Here are 15 crystals of four elements with their Debye temperature and band gap. These values come from LDA calculations run in GPAW 26.7.0. Keep in mind that LDA tends to give band gaps below the measured values. Bear in mind that some of these crystals exist only on paper, and calculations of this kind cannot tell whether all of them can be made.

```
crystal      structure  elastic Debye temperature (K)  band gap (eV)
Cs2NaBiF6        Fm-3m                            249            4.8
Al2CuAgS4          I-4                            348            1.7
Ba2TaSbO6        Fm-3m                            393            1.6
Cs2NbSbO6        Fm-3m                            573            1.6
CaAgTeF         P4/nmm                            268            1.4
AlGaAsP     I2_12_12_1                            408            1.3
YSc3Pt4Sb4       P-43m                            298            0.7
Y3ScPt4Sb4       P-43m                            284            0.6
YAlIn2N4          P2/m                            570            0.5
ZnHgTeSe           R3m                            176            0.0
TaNbRuW          F-43m                            383            0.0
Sc6InSnB2        Fm-3m                            479            0.0
ZnHgSeS           P3m1                            208            0.0
In4SbAs2P        P-42m                            238            0.0
TaMnAlIr         F-43m                            425            0.0
```

In this table I can't see any clear relation between band gap and Debye temperature. If you sort by Debye temperature, Cs2NbSbO6 comes out on top with 573 K and ZnHgTeSe at the bottom with 176 K.